Here we look at 9 crystals that contain copper. Their minimum direct gaps were calculated with DD-r2SCANH in VASP and are given in the table. Before these calculations, the structures were relaxed with a different method, r2SCAN. Unlike the other columns, the mean atomic mass is not calculated here but taken from the formula.

```
crystal,structure,minimum direct gap (eV),mean atomic mass (u)
Mg2AlCuS4,I-42m,4.0,33.4
CuScO2,P6_3/mmc,4.2,35.1
Y2ScCu3O6,C2/m,4.4,42.5
AlCuSeS,I2_12_12_1,2.9,50.4
BaSrCu2S2F2,P4mm,3.5,56.8
Mg2AlCuSe4,I-42m,3.1,56.9
CuSbS2,Pnma,1.5,62.4
Mg2AlCuTe4,I-42m,2.7,81.2
InCu2BTe4,I-4,1.5,95.4
```

Replacing one element by heavier members of its group, Mg2AlCuS4 4.0 eV, Mg2AlCuSe4 3.1 eV, Mg2AlCuTe4 2.7 eV, lowers the minimum direct gap each time. As a rule of thumb for this table, the mean atomic mass is lower in crystals whose minimum direct gap is larger. Not every pair fits. Y2ScCu3O6 has a minimum direct gap of 4.4 eV and Mg2AlCuS4 one of 4.0 eV, so the minimum direct gap of Y2ScCu3O6 is larger, but the mean atomic mass of Y2ScCu3O6 is higher: 42.5 u, compared with 33.4 u for Mg2AlCuS4.

Calculations of this kind do not show whether all of these crystals can actually be made, and some of them exist only on paper.